**Calculated maximum gap near the Fermi level, change in volume per atom and distance to the site's neighbours of point defects in crystals that contain germanium**

Below are the maximum gap near the Fermi level, change in volume per atom and distance to the site's neighbours of 6 point defects in crystals that contain germanium. All values were calculated with PBE+D3(BJ) in CP2K.

| crystal | crystal structure | defect | max. gap near the Fermi level (eV) | change in volume (%) | mean distance to neighbours (Å) |
|---|---|---|---|---|---|
| SiGeN2O | Cm | S-doped, cell of 30 atoms | 2.27 | 2.77 | 2.2734 |
| SiGe | P3m1 | Sn-doped, cell of 36 atoms | 0.31 | 1.40 | 2.5540 |
| Ge3N4 | I-43d | C-doped, cell of 28 atoms | 1.05 | 0.99 | 1.9103 |
| Si2Ge3SnN8 | Pm | 11.1% Al | 2.28 | 0.37 | 1.8879 |
| CaLi2GeSO3 | Cm | Ga-doped, cell of 32 atoms | 3.47 | -0.18 | 1.8681 |
| Si4GeC5 | Imm2 | 12.5% B | 1.29 | -3.30 | 1.7312 |

Crystals with a larger change in volume per atom mostly had a larger distance to the site's neighbours as well. This did not hold for S-doped SiGeN2O and Sn-doped SiGe. S-doped SiGeN2O had a larger change in volume per atom (2.77 %, against 1.40 % for Sn-doped SiGe), and yet its distance to the site's neighbours was smaller: 2.2734 Å against 2.5540 Å. The distance to the site's neighbours ranged from 1.7312 Å for Si4GeC5 with 12.5% B to 2.5540 Å for Sn-doped SiGe.